Using PBE in the unnamed plane-wave code, we obtain the maximum gap near the Fermi level and defect formation energy of 8 point defects in crystals that contain magnesium. The table below lists the results.

```
crystal     crystal structure                                                defect  max. gap near the Fermi level (eV)  defect formation energy (eV)
Mg3AlGaO6                 R3m             O vacancy (site 3 of 6), cell of 43 atoms                                 1.3                          5.67
Mg2ZnHgO4                Amm2                          Mg vacancy, cell of 31 atoms                                 0.8                          7.37
Mg2SiO4                spinel                          Mg vacancy, cell of 55 atoms                                 4.6                          7.85
MgZn3Hg2S6                 Cm                     Zn interstitial, cell of 25 atoms                                 0.8                          1.14
MgZn2CdTe4              P-4m2                          Mg vacancy, cell of 31 atoms                                 1.1                          3.38
Mg3ZnO4                  Cmmm            Mg vacancy (site 1 of 2), cell of 31 atoms                                 3.1                          7.69
MgZnSeS                  P3m1  Se vacancy (next to 1 Mg and 3 Zn), cell of 47 atoms                                 1.3                          3.57
Mg2Zn3O5                  R3m                     Mg interstitial, cell of 31 atoms                                 0.5                          0.74
```

In most cases, a crystal with a higher defect formation energy also has a larger maximum gap near the Fermi level. The Mg vacancy in Mg2ZnHgO4 and the Se vacancy in MgZnSeS go against this tendency: the Mg vacancy in Mg2ZnHgO4 has the higher defect formation energy (7.37 eV against 3.57 eV), yet its maximum gap near the Fermi level is smaller (0.8 eV against 1.3 eV).

The defects are neutral, and their energies refer to atoms exchanged with the pure elements.